## Computed distance to the site's neighbours and change in volume per atom across point defects in crystals that contain gallium

For 14 point defects in crystals that contain gallium, I calculated distance to the site's neighbours and change in volume per atom with PET-OMAD-S in UPET 0.3.1, and the table collects them.

```
crystal	crystal structure	defect	mean distance to neighbours (Å)	change in volume (%)
GaAlN2	P-4m2	12.5% Ge	1.8881	-0.12
Ga2O3	R-3c	Sn-doped, cell of 40 atoms	2.0756	1.91
GaInAsN	R3m	25% C	2.0959	-1.57
Sc4Ga2InN7	I4mm	14.3% O	2.3093	1.29
Ta2GaC	P6_3/mmc	Si-doped, cell of 32 atoms	2.3403	3.22
Ga5AsP2N2	R3m	Si-doped, cell of 30 atoms	2.3885	3.71
AlGa4P2N3	R3m	16.7% Si	2.4190	6.97
Ga2SbAs	P3m1	P-doped, cell of 36 atoms	2.4210	-0.70
GaP	zinc blende	As-doped, cell of 32 atoms	2.4299	0.74
GaInSbP	P3m1	11.1% Si	2.4848	-0.30
Ga3AsPN	P3m1	Sn-doped, cell of 24 atoms	2.5605	1.56
GaAlSb2	Pmc2_1	Si-doped, cell of 32 atoms	2.6113	-0.42
GaNiPdAs	Pmn2_1	Ag-doped, cell of 32 atoms	2.7062	0.78
GaInCuAgTe4	I-4	20% Hg	2.7910	0.75
```

For these crystals, knowing the distance to the site's neighbours tells you little about the change in volume per atom.